## Worked example with crystals of four elements and their elastic constant C33 and shear modulus

In this example we computed the elastic constant C33 and shear modulus of 11 crystals of four elements. Every calculation used MACE-MPA-0+D3(BJ) and was run in MACE.

| crystal | C33 (GPa) | shear modulus (GPa) |
|---|---|---|
| LaLuAl2O6 (P4/mmm) | 368.1 | 130 |
| LuTaSi2O8 (I-4) | 310.6 | 107 |
| BaSr2Hf3O9 (P-3m1) | 282.7 | 100 |
| LaAl2GaO6 (R3) | 327.9 | 86 |
| Mg3ZnGe2O8 (P-3m1) | 321.3 | 47 |
| AlInCdO4 (R3m) | 289.4 | 39 |
| Mg3Zn2CdO6 (P3m1) | 201.6 | 37 |
| BaHfAs2O8 (P-3m1) | 79.9 | 36 |
| Zn3Be2HgS6 (P3m1) | 168.6 | 29 |
| Si3Ge6SnPb2 (P31m) | 126.6 | 26 |
| AlAgPt3O8 (R3m) | 214.7 | 23 |

The elastic constant C33 was highest for LaLuAl2O6 at 368.1 GPa and lowest for BaHfAs2O8 at 79.9 GPa. Next we compared the elastic constant C33 with the shear modulus. Crystals with a higher elastic constant C33 mostly had a higher shear modulus as well, though not in every case. The trend breaks for AlAgPt3O8 and BaHfAs2O8. Although the elastic constant C33 of AlAgPt3O8 is higher (214.7 GPa, compared with 79.9 GPa for BaHfAs2O8), the shear modulus of AlAgPt3O8 is lower (23 GPa, compared with 36 GPa). We found a further exception when we compared LaAl2GaO6 with LuTaSi2O8. The elastic constant C33 of LaAl2GaO6 was higher, at 327.9 GPa against 310.6 GPa, while its shear modulus was lower, at 86 GPa against 107 GPa. Averaged over the 4 crystals that contain aluminium, the elastic constant C33 was 300.0 GPa. Averaged over the others, it was 213.0 GPa.